For 11 crystals of three elements I calculated the formation energy, volume per atom and density of states near the Fermi level with r2SCAN, running the calculations in the unnamed plane-wave code. The results are in the table that follows. The mean atomic mass is given by the formula and does not depend on the calculations.

| crystal | structure | formation energy (eV/atom) | volume per atom (Å³) | DOS within 0.2 eV of the Fermi level (states/eV per atom) | mean atomic mass (u) |
|---|---|---|---|---|---|
| AgAu2Sn | P-6m2 | 0.00 | 21.714 | 0.452 | 155.13 |
| In2CuIr | P4/mmm | -0.01 | 16.790 | 0.508 | 121.35 |
| CuPdSn8 | C222 | -0.01 | 24.049 | 0.364 | 111.96 |
| Ta2GaC | R3m | -0.60 | 14.133 | 0.327 | 110.91 |
| Al2NiPt | Heusler | -0.86 | 13.161 | 0.372 | 76.93 |
| Ni2CuSn | Amm2 | -0.07 | 12.947 | 0.578 | 74.91 |
| ZrMoN2 | P4/nmm | -1.05 | 11.040 | 0.673 | 53.80 |
| Zr4CN3 | P4/mmm | -1.75 | 12.315 | 0.309 | 52.37 |
| LaTiO3 | cubic perovskite | -3.48 | 12.170 | 0.409 | 46.95 |
| ZrCrN2 | P4/mmm | -1.32 | 10.898 | 0.322 | 42.81 |
| TiV2C2 | R-3m | -0.79 | 10.568 | 0.330 | 34.75 |

I find the largest volume per atom for CuPdSn8, 24.049 Å³, and the smallest for TiV2C2, 10.568 Å³. Crystals with a higher mean atomic mass mostly have a larger volume per atom as well. AgAu2Sn and CuPdSn8 go against this: with 155.13 u against 111.96 u, AgAu2Sn has the higher mean atomic mass, while its volume per atom (21.714 Å³) is smaller than that of CuPdSn8 (24.049 Å³). The mean volume per atom is 19.570 Å³ for the 3 crystals that contain tin and 12.634 Å³ for all other crystals here.